**Calculated lattice parameter c, minimum direct gap and refractive index across crystals of space group P31m**

Here we have 7 crystals of space group P31m. Their lattice parameter c, minimum direct gap and refractive index were computed with r2SCAN, using the unnamed code.

```
crystal	c (Å)	minimum direct gap (eV)	long-wavelength refractive index
Mg5CdTe6	7.48	2.73	2.3
Be5CdTe6	6.74	2.75	2.6
Al5InAs6	6.67	2.01	2.9
Al3Ga2InN6	5.19	2.62	2.2
AlGa5N6	5.15	2.75	2.3
Al5InN6	5.10	3.61	2.1
Al5GaN6	5.02	4.40	2.1
```

If you compare crystals two at a time, the one with the higher refractive index mostly also has the larger lattice parameter c. Look at Al5InAs6 and Mg5CdTe6 to see that the rule is not strict: Al5InAs6 has a higher refractive index (2.9 against 2.3), but a smaller lattice parameter c (6.67 Å against 7.48 Å).